The table below holds the gap between filled and empty levels and distance to the site's neighbours of 6 nitrogen-doped crystals, obtained from PBE calculations performed in Quantum ESPRESSO.

```
crystal,crystal structure,defect,gap between filled and empty levels (eV),mean distance to neighbours (Å)
ZrTiO4,Pmc2_1,"N-doped, cell of 24 atoms",0.68,2.0423
SiSnC2,P6_3mc,"N-doped, cell of 32 atoms",0.00,2.1094
In2TeC,R3m,"N-doped, cell of 28 atoms",0.00,2.3311
SiGe2,P3m1,"N-doped, cell of 24 atoms",0.00,2.1162
TiO2,I4_1/amd,"N-doped, cell of 30 atoms",0.79,2.0078
Na2CuAgO4,P-1,"N-doped, cell of 24 atoms",0.69,1.9176
```

- Crystals that contain oxygen, 3 in number, average 0.72 eV in gap between filled and empty levels, while the rest average 0.00 eV.
- A larger distance to the site's neighbours mostly goes with a smaller gap between filled and empty levels.
- The trend does not hold for N-doped TiO2 and N-doped Na2CuAgO4. Although the distance to the site's neighbours of N-doped TiO2 is larger (2.0078 Å versus 1.9176 Å), its gap between filled and empty levels, 0.79 eV, is larger than that of N-doped Na2CuAgO4, 0.69 eV.